## Films with (100) faces that contain phosphorus: ionisation energy, minimum direct gap and electron affinity

Each row gives ionisation energy, minimum direct gap and electron affinity for one of 11 films with (100) faces that contain phosphorus. The values come from HSE06@PBE calculations in GPAW 26.7.0. Before these calculations, all structures had been relaxed with PBE.

```
crystal          crystal structure                    film  ionisation energy (eV)  minimum direct gap (eV)  electron affinity (eV)
AlGa2As2P(100)                Imm2                   8.0 Å                    5.62                    2.022                    3.78
Al2InP3(100)                  Imm2                   8.0 Å                    6.08                    2.520                    3.84
In3SbAsP(100)                    –  9 Å, As at the surface                    5.00                    1.056                    3.95
Al4GaP5(100)                   I-4                   8.7 Å                    5.98                    1.633                    4.67
Al5As4P(100)                  Imm2                   8.0 Å                    5.86                    1.953                    3.93
Li3PSe2S2(100)             P-42_1m                  15.4 Å                    6.56                    2.887                    3.72
Al3AsP2(100)                Pmn2_1                   5.9 Å                    5.92                    1.258                    4.91
Al2GaP3(100)                 I-4m2                   3.9 Å                    6.40                    3.083                    3.38
Al2GaAs2P(100)               I-4m2                   4.0 Å                    5.94                    2.714                    3.40
Al6Sb2AsP3(100)                 C2                  12.3 Å                    5.60                    1.518                    4.09
GaIn2AsP2(100)                Imm2                   4.2 Å                    5.77                    2.510                    3.32
```

The minimum direct gap and the electron affinity tend to move in opposite directions in this table. The tendency does not hold for Li3PSe2S2(100) and GaIn2AsP2(100). Here Li3PSe2S2(100) has the larger minimum direct gap, 2.887 eV against 2.510 eV, but a larger electron affinity, 3.72 eV against 3.32 eV. Of all crystals listed, Al3AsP2(100) has the largest electron affinity (4.91 eV) and GaIn2AsP2(100) the smallest (3.32 eV).